### Overview of transverse speed of sound and elastic constant C33 in crystals that contain tantalum

For this table we calculated the transverse speed of sound and elastic constant C33 of 10 crystals that contain tantalum, using PET-OMAD-S as implemented in UPET 0.3.1.

| crystal | transverse speed of sound (km/s) | C33 (GPa) |
|---|---|---|
| ZrTaCu2 (P-6m2) | 1.3 | 240 |
| TaNb (P4/nmm) | 1.3 | 197 |
| TaInC2 (P6_3mc) | 2.2 | 177 |
| TaNbC2 (P-4m2) | 2.7 | 280 |
| TaP (I4_1md) | 3.1 | 272 |
| TaWMoP3 (P3m1) | 3.3 | 434 |
| Ta3NbC4 (I4/mmm) | 3.4 | 632 |
| ZrTaCN (P4/mmm) | 3.6 | 554 |
| TaVC2 (P-6m2) | 3.7 | 547 |
| TaB2 (P6/mmm) | 3.8 | 373 |

Crystals with a higher elastic constant C33 tend to have a higher transverse speed of sound as well, though not in every case. An example that goes the other way: the elastic constant C33 of Ta3NbC4 (632 GPa) is higher than that of TaB2 (373 GPa), and still Ta3NbC4 has a lower transverse speed of sound, 3.4 km/s compared with 3.8 km/s.